A look at the shear moduli of crystals that contain germanium

I ran PET-OMat-S calculations in UPET 0.3.1 for 13 crystals that contain germanium, and the table collects the resulting shear moduli. Unlike the other values, the mean atomic mass comes straight from the chemical formula.

```
crystal               shear modulus (GPa)  mean atomic mass (u)
Si3Ge2C3 (Fmm2)                       114                 33.19
Si5Ge3 (Pmm2)                          54                 44.79
Ca2Mg2ScHfGe4 (Amm2)                   49                 64.27
Si3Ge5Sn2 (Cm)                         39                 68.48
MnAl2ReGe2 (P-4m2)                     56                 73.40
HfTiGe2 (P4/mmm)                       35                 92.90
Ru3WGe4 (R3)                           69                 97.20
ScTaPd2Ge2 (R3m)                       42                 97.33
IrGeP (Pmn2_1)                        100                 98.61
EuPd2Ge2 (P4/nmm)                      24                102.01
Hg2GeSnAs4 (I-4)                       22                111.53
GeSnPb6C4 (C2)                         27                123.55
Ge2BiSb3Te8 (Cm)                        9                124.31
```

If I sort the table by shear modulus, Si3Ge2C3 comes out on top at 114 GPa and Ge2BiSb3Te8 at the bottom at 9 GPa. I see a general tendency for the shear modulus to be lower when the mean atomic mass is higher. It is a tendency, not a law. The rule does not hold for IrGeP compared with Si3Ge5Sn2. Its mean atomic mass is higher (98.61 u versus 68.48 u), but its shear modulus is higher (100 GPa versus 39 GPa).